In the table I have put together the mean nearest-neighbour distance, maximum atomic spin moment and density of 9 crystals that contain thulium. I calculated every value myself in VASP at the PBE level.

```
crystal    structure  mean nearest-neighbour distance (Å)  max. spin moment of an atom (μB)  density (g/cm³)
TmNi2Si2      I4/mmm                                2.452                              1.41              7.6
TmCd       CsCl type                                3.273                              1.29              8.7
TmVO4       I4_1/amd                                1.819                              1.85              5.9
TmYAg2       Heusler                                3.158                              1.33              8.1
TmFe2SiGe       I4mm                                2.449                              1.40              8.2
TmLuIn2      Heusler                                3.244                              1.24              9.1
LaTm         WC type                                3.685                              1.25              7.1
TmMn2B2C      I4/mmm                                1.886                              2.37              7.5
TmSb       rock salt                                3.120                              1.45              7.9
```

I found the largest maximum atomic spin moment for TmMn2B2C, at 2.37 μB, while the smallest belongs to TmLuIn2, at 1.24 μB. When I compared the maximum atomic spin moment with the mean nearest-neighbour distance, a larger maximum atomic spin moment was most of the time linked to a smaller mean nearest-neighbour distance. I noticed at least one case that does not fit. With 1.45 μB, the maximum atomic spin moment of TmSb is larger than the 1.40 μB of TmFe2SiGe, but the mean nearest-neighbour distance of TmSb is larger, at 3.120 Å against 2.449 Å.

I should mention that volumes from PBE are usually slightly larger than measured, which makes the densities slightly too low.